Calculated minimum direct gap, ionisation energy and electron affinity of films that contain aluminium

For 13 films that contain aluminium, the table gives the minimum direct gap, ionisation energy and electron affinity obtained from PBE+D3 calculations in GPAW. Structures used here come from an earlier relaxation with PBE.

| crystal | crystal structure | film | minimum direct gap (eV) | ionisation energy (eV) | electron affinity (eV) |
|---|---|---|---|---|---|
| AlGaO3(0001) | R-3 | 17.9 Å | 3.505 | 6.6 | 3.1 |
| Al2O3(0001) | R-3c | 13.1 Å | 4.757 | 6.5 | 1.8 |
| AlH3(11-20) | R-3c | 6.7 Å | 2.576 | 6.5 | 4.2 |
| Al5GaN6(10-10) | P31m | 14.1 Å | 2.918 | 5.9 | 2.9 |
| Al6As5P(010) | Cm | 18.1 Å | 1.525 | 5.4 | 4.4 |
| AlB3N4(11-20) | P3m1 | 6.8 Å | 2.272 | 5.4 | 3.1 |
| Al2PN(11-20) | P3m1 | 7.0 Å | 1.533 | 5.3 | 3.8 |
| Al2SbAs(11-20) | R3m | 4.2 Å | 1.895 | 5.2 | 3.5 |
| AlGaSbP(11-20) | R3m | 8.3 Å | 1.168 | 5.0 | 4.1 |
| AlGaSbAs(11-20) | P3m1 | 6.3 Å | 0.950 | 4.9 | 4.3 |
| AlInSbP(11-20) | P3m1 | 8.5 Å | 1.309 | 4.7 | 3.8 |
| AlN(10-10) | P6_3/mmc | 14.3 Å | 1.733 | 4.6 | 2.8 |
| AlGa2As2N(010) | Imm2 | 7.7 Å | 0.184 | 4.4 | 4.3 |

The ionisation energy ranges from 4.4 eV for AlGa2As2N(010) to 6.6 eV for AlGaO3(0001). Where the ionisation energy is higher, the minimum direct gap is usually larger too. The tendency does not hold for AlGaSbP(11-20) and AlN(10-10). Of the two, AlGaSbP(11-20) has the higher ionisation energy (5.0 eV against 4.6 eV), while its minimum direct gap is smaller: 1.168 eV against 1.733 eV.